**Crystals of space group Pna2_1, with calculated Young's modulus, density and longitudinal speed of sound**

For 7 crystals of space group Pna2_1, the Young's modulus, density and longitudinal speed of sound were calculated with MACE-MPA-0 in MACE and collected in the table below.

| crystal | Young's modulus (GPa) | density (g/cm³) | longitudinal speed of sound (km/s) |
|---|---|---|---|
| WMoC | 340.94 | 12.8 | 6.3 |
| ZnHgSe2 | 47.08 | 6.5 | 3.3 |
| CrInO3 | 205.16 | 6.4 | 6.6 |
| ScInO3 | 192.62 | 5.7 | 6.8 |
| TiZnO3 | 169.97 | 5.2 | 6.6 |
| ZnP2 | 84.81 | 3.5 | 5.8 |
| MgSiAs2 | 63.04 | 3.5 | 5.3 |

- The crystals with the higher longitudinal speed of sound generally also had the higher Young's modulus.
- Compared with WMoC, ScInO3 had a higher longitudinal speed of sound, 6.8 km/s against 6.3 km/s, but a lower Young's modulus, 192.62 GPa against 340.94 GPa, contrary to the tendency.
- ScInO3 showed the highest longitudinal speed of sound in the table (6.8 km/s), while the lowest longitudinal speed of sound, 3.3 km/s, was found for ZnHgSe2.
- For the 3 crystals that contain oxygen, the mean longitudinal speed of sound came to 6.7 km/s. The remaining crystals averaged 5.2 km/s.